The densities of states near the Fermi level shown below were not measured but calculated, with LDA in VASP, for 17 crystals that contain copper. The structures used here were not relaxed with the same method but had been relaxed beforehand with r2SCAN. The values of mean atomic mass are not outcomes of the calculations but follow from the formula of each crystal.

| crystal | DOS within 0.2 eV of the Fermi level (states/eV per atom) | mean atomic mass (u) |
|---|---|---|
| CuSiP2 (I-42d) | 0.541 | 38.39 |
| NiCuO2 (I4_122) | 0.677 | 38.56 |
| Al2Cu (CdI2 type) | 0.269 | 39.17 |
| Al3Cu2 (P-3m1) | 0.270 | 41.61 |
| Al4CuRu (I422) | 0.493 | 45.42 |
| CuGePS (R3m) | 0.080 | 49.80 |
| InCuSn2O6 (R3) | 0.731 | 51.18 |
| AlCu3 (Pmmn) | 0.324 | 54.41 |
| NiCu5 (C2/m) | 0.411 | 62.74 |
| CeCu2Si2 (I4/mmm) | 1.653 | 64.68 |
| AlCuAg (I4mm) | 0.231 | 66.13 |
| LuCoCuP2 (I-4m2) | 0.307 | 71.88 |
| Cu4Pd (I4/m) | 0.321 | 72.12 |
| ZrCu2 (Cmcm) | 0.973 | 72.77 |
| Cu3Ag (Cu3Au type) | 0.307 | 74.63 |
| Cu3Sn (P6_3/mmc) | 0.259 | 77.34 |
| In2Cu3Bi (Amm2) | 0.351 | 104.88 |

The density of states near the Fermi level and the mean atomic mass do not seem to follow each other in any clear way for the crystals listed.

We should add that calculations alone do not show whether all of these crystals can be made. Several of them are so far purely theoretical.